The volume per atom, density and formation energy of crystals that contain gallium from calculation

The volume per atom, density and formation energy reported here for 13 crystals that contain gallium are calculated values. I obtained them with PBEsol, as implemented in the unnamed plane-wave code, and list them in the table. The mean atomic mass column requires no calculation, as it is determined by the formula of each crystal.

```
crystal        structure  volume per atom (Å³)  density (g/cm³)  mean atomic mass (u)  formation energy (eV/atom)
K2GaInS4             I-4                  26.5             3.06                    49                      −0.983
Al2Ga3As5            R3m                  22.7             4.66                    64                      −0.363
Ca3Ga8              Immm                  20.8             4.93                    62                      −0.469
Ga2B3As5             R3m                  17.0             5.35                    55                       0.061
AlGa3In2Sb5As         Cm                  29.5             5.39                    96                      −0.096
AlGaCu2Te2Se2         C2                  24.0             5.50                    80                      −0.372
SrTiGa2O6         P4/mmm                  10.7             5.73                    37                      −1.971
Cr4GaSe8           F-43m                  18.0             6.44                    70                      −0.516
Ga3RuC4             Immm                  11.3             6.56                    45                       0.759
La3Eu3Ga2O10        Fmm2                  14.1             7.69                    65                      −2.736
Ga4Ag3            I4/mmm                  17.0             8.40                    86                      −0.006
GaFeCo2          Heusler                  11.2             9.03                    61                      −0.240
AlGaNi2Cu2Ru2       P4mm                  12.1             9.34                    68                      −0.135
```

As a rule, though not without exception, a crystal with a larger volume per atom has a lower density here. The trend breaks down for Ga4Ag3 relative to SrTiGa2O6. Its volume per atom is larger, at 17.0 Å³ against 10.7 Å³, but its density is higher, at 8.40 g/cm³ against 5.73 g/cm³. Although Ga4Ag3 has the larger volume per atom, it is the denser of the two. The reason is that its atoms are heavier on average, with a mean atomic mass of 86 u against 37 u for SrTiGa2O6. The mean volume per atom is 23.1 Å³ among the 3 crystals that contain arsenic and 16.6 Å³ among those that do not.